## A table of crystals of space group P3m1 with their band gaps

We start from a table of 10 crystals of space group P3m1. The columns give the band gaps, which were obtained from PBEsol calculations run in Quantum ESPRESSO 7.5. The atomic positions and cell shapes were taken from a relaxation with PBE. One column is different: the mean atomic mass is simply taken from the formula of each crystal.

| crystal | mean atomic mass (u) | band gap (eV) |
|---|---|---|
| HfTiRuN3 | 61.57 | 0.000 |
| Al4Sb3As | 68.52 | 0.183 |
| CuAgCl2 | 60.58 | 0.228 |
| AlGaIn2N4 | 47.80 | 0.523 |
| Si2GeC3 | 27.47 | 1.233 |
| MgZn2SeS2 | 49.69 | 1.572 |
| ScBN2 | 20.95 | 2.002 |
| ScGaN2 | 35.67 | 2.014 |
| AlGa2N3 | 34.74 | 2.121 |
| ScAlN2 | 24.99 | 3.070 |

Here the two properties run against each other: where the band gap is larger, the mean atomic mass is usually lower. An exception appears with ScGaN2 and Si2GeC3. Although ScGaN2 has the larger band gap (2.014 eV against 1.233 eV), its mean atomic mass of 35.67 u is higher than the 27.47 u of Si2GeC3.

Here is one more exception to the tendency. Compare AlGa2N3 (band gap: 2.121 eV, mean atomic mass: 34.74 u) with ScBN2 (band gap: 2.002 eV, mean atomic mass: 20.95 u). Of the two, AlGa2N3 has the larger band gap, but its mean atomic mass is higher. In the sequence ScBN2 2.002 eV, ScAlN2 3.070 eV, ScGaN2 2.014 eV, only one element is replaced by the next one down its group, but the band gap changes direction along the way. The band gap ranges from 0.000 eV for HfTiRuN3 up to 3.070 eV for ScAlN2. The 3 crystals that contain scandium have a mean band gap of 2.362 eV. For the others, the mean is 0.837 eV.